This table covers 10 crystals that contain zirconium. Its columns hold the band gap, density, formation energy and volume per atom, which we obtain from PBE calculations in ABINIT 10.8.3.

```
crystal             band gap (eV)  density (g/cm³)  formation energy (eV/atom)  volume per atom (Å³)
Mg2ZrGeO6 (R3)              4.082              4.7                     -2.5338                  10.9
ZrO2 (rutile)               3.553              5.2                     -3.3420                  13.1
ZrTiO4 (I4_1/amd)           3.410              4.5                     -3.1553                  12.5
NaZr2BiO6 (C2/m)            3.302              4.9                     -2.4724                  17.3
Sr2ZrTiO6 (I4/m)            2.635              5.2                     -3.1965                  13.1
ZrNb2C3 (Immm)              0.000              7.3                     -0.7255                  11.8
ZrTe (WC type)              0.000              7.5                     -0.8976                  24.4
ZrTi2B6 (R-3m)              0.000              5.1                     -1.0115                   9.2
Zr4AlC3 (P6_3/mmc)          0.000              5.8                     -0.8291                  15.3
Lu2ZrB6 (R-3m)              0.000              8.6                     -0.7998                  10.8
```

We find the highest density for Lu2ZrB6, at 8.6 g/cm³, and the lowest density for ZrTiO4, at 4.5 g/cm³. Where the band gap is larger, the density tends to be lower. Compare ZrO2 and NaZr2BiO6. The band gap of ZrO2 is larger, 3.553 eV against 3.302 eV, but its density is higher: 5.2 g/cm³ against 4.9 g/cm³. Splitting the table, we find a mean density of 4.9 g/cm³ among the 5 crystals that contain oxygen and 6.9 g/cm³ among the remaining ones.

These calculations do not show which of the crystals can actually be made, and some are known only on paper.